# Calculated surface energy and mean nearest-neighbour distance of films that contain titanium

Using PET-OMat-S in UPET, the surface energy and mean nearest-neighbour distance were calculated for 12 films that contain titanium, and these values make up the table below.

```
crystal,crystal structure,film,surface energy (J/m²),mean nearest-neighbour distance (Å)
Ti2CrN3(110),I4/mmm,8.4 Å,0.94,2.03
HfTiCN(11-20),R3m,6.3 Å,2.85,2.02
Zr2Ti2CN3(11-20),R3m,4.7 Å,2.77,2.08
TiTaC2(11-20),R-3m,4.7 Å,3.44,2.15
HfTiSi2Ge2(110),F222,4.4 Å,1.08,2.61
TiTa2Ru3(101),P4/mmm,8.7 Å,2.54,2.61
TiTaSi2(100),Immm,3.5 Å,1.90,2.56
ZrTiNiSi3(010),Amm2,3.7 Å,1.50,2.43
TiMoSi2(100),Pmn2_1,4.0 Å,1.87,2.53
ZrTiN2(11-20),P-6m2,7.6 Å,2.08,2.08
TiO2(001),P4_2/mnm,5.9 Å,0.88,1.80
TiSe(001),Pnma,6.2 Å,0.57,2.57
```

There is no clear link between the surface energy and the mean nearest-neighbour distance in the data collected here.